**Computed maximum gap near the Fermi level and substitution energy of phosphorus-doped crystals**

The maximum gap near the Fermi level and substitution energy in the following table were computed in the unnamed plane-wave code with r2SCAN, for 9 phosphorus-doped crystals.

```
crystal     crystal structure                                                               defect  max. gap near the Fermi level (eV)  substitution energy (eV)
Al2CuAgTe4                I-4                                            P-doped, cell of 32 atoms                               1.612                       0.8
TiO2                   P3_121                                            P-doped, cell of 27 atoms                               1.351                       5.8
Zn2GaAgSe4              I-42m                                            P-doped, cell of 32 atoms                               1.220                       1.7
ZnGa2O4                spinel                                            P-doped, cell of 28 atoms                               1.219                       6.8
LiScS2                   R-3m                                            P-doped, cell of 52 atoms                               1.134                       3.4
Al2CS                     R3m  P-doped, −3.6% biaxial strain in the (0001) plane, cell of 28 atoms                               0.895                       0.3
TiSiC2                   P3m1                                            P-doped, cell of 48 atoms                               0.732                       1.4
Ca3SiO                   Imma                                            P-doped, cell of 30 atoms                               0.517                       6.2
IrSnSe                 P2_1/c                                            P-doped, cell of 36 atoms                               0.225                       0.7
```

In this table, the maximum gap near the Fermi level and the substitution energy are not related in any clear way. For the 3 crystals that contain oxygen, the average substitution energy is 6.3 eV. For all the others it is 1.4 eV. P-doped Zn2GaAgSe4 and P-doped ZnGa2O4 have nearly the same maximum gap near the Fermi level (1.220 eV and 1.219 eV), but clearly different substitution energies: 1.7 eV against 6.8 eV. P-doped ZnGa2O4 has the highest substitution energy in the table, 6.8 eV, and P-doped Al2CS the lowest, 0.3 eV.

The defects are neutral, and their energies are for atoms exchanged with the pure elements.